# Calculated volume per atom and density of crystals that contain calcium

Consider the following 12 crystals that contain calcium. Their volume per atom and density were calculated using the unnamed plane-wave code at the PBE level, and the results are given in the table. We should add that the mean atomic mass comes from the formula of each crystal rather than from the calculations.

| crystal | structure | mean atomic mass (u) | volume per atom (Å³) | density (g/cm³) |
|---|---|---|---|---|
| BaCaBr4 | P4/mmm | 82.8 | 53.8 | 2.56 |
| Ca7Ge | Fm-3m | 44.1 | 36.4 | 2.01 |
| CaSn2 | I4/mmm | 92.5 | 29.0 | 5.29 |
| CaSb3 | P6/mmm | 101.3 | 28.8 | 5.84 |
| CaSe | NiAs type | 59.5 | 26.8 | 3.69 |
| Ca2Ag2O | Fd-3m | 62.4 | 25.8 | 4.01 |
| CaSi2S2 | P4_2/nmc | 32.1 | 24.6 | 2.16 |
| CaSe | CsCl type | 59.5 | 24.3 | 4.06 |
| Ca3Zr3N2 | P4/mmm | 52.7 | 21.5 | 4.07 |
| Ca2F3 | R-3m | 27.4 | 18.8 | 2.42 |
| CaB3 | Fm-3m | 18.1 | 10.9 | 2.75 |
| CaH8 | Fm-3m | 5.3 | 9.9 | 0.90 |

Looking down the density column, the values run from 0.90 g/cm³ for CaH8 up to 5.84 g/cm³ for CaSb3. The mean atomic mass and the density broadly rise together: the crystals with a higher mean atomic mass are, for the most part, those with a higher density. This does not hold for every pair. Although the mean atomic mass of BaCaBr4 (82.8 u) is higher than that of Ca3Zr3N2 (52.7 u), the density of BaCaBr4 is lower: 2.56 g/cm³ against 4.07 g/cm³. Although the atoms of BaCaBr4 are heavier, it is the less dense of the two because they take up more room: 53.8 Å³ per atom against 21.5 Å³ for Ca3Zr3N2. Since density is the mean atomic mass divided by the volume per atom, this accounts for the difference entirely. A further case runs against the trend. For Ca7Ge the mean atomic mass is 44.1 u and for CaB3 it is 18.1 u, so Ca7Ge has the higher mean atomic mass. Even so, the density of Ca7Ge, 2.01 g/cm³, is lower than the 2.75 g/cm³ of CaB3. The lower density of Ca7Ge compared with CaB3, despite its heavier atoms, comes from its larger volume per atom, 36.4 Å³ against 10.9 Å³. Density is mean atomic mass over volume per atom, so nothing more is needed to explain it. Volumes calculated with PBE tend to be slightly too large, and the densities correspondingly slightly too small.